**Computed mean nearest-neighbour distance, formation energy and density for crystals of space group Pmn2_1**

The mean nearest-neighbour distance, formation energy and density of 10 crystals of space group Pmn2_1 were computed with PET-OMAD-S+D3(BJ). UPET was used for all runs, and the table shows the results.

```
crystal    mean nearest-neighbour distance (Å)  formation energy (eV/atom)  density (g/cm³)
SiGe2                                   2.3835                      0.0073              4.5
W2TeS3                                  2.4400                     −0.7594              9.0
WMoSe3S                                 2.4655                     −0.7313              8.4
WMoTe2SeS                               2.5266                     −0.4789              8.8
WMoTeSe3                                2.5372                     −0.5075              9.0
Ag3PS4                                  2.2047                     −0.2402              5.1
W2SeS3                                  2.4078                     −0.9117              8.8
WMoTe3S                                 2.5981                     −0.3241              8.9
ScGaN2                                  1.9671                     −1.2313              4.8
GaAlN2                                  1.8920                     −1.1156              4.8
```

Crystals with a larger mean nearest-neighbour distance mostly have a higher density as well. WMoTe2SeS and W2TeS3 go against this. WMoTe2SeS has a larger mean nearest-neighbour distance (2.5266 Å against 2.4400 Å), yet its density is lower (8.8 g/cm³ against 9.0 g/cm³). SiGe2 and W2SeS3 are close in mean nearest-neighbour distance, at 2.3835 Å and 2.4078 Å. In density they are far apart, at 4.5 g/cm³ and 8.8 g/cm³.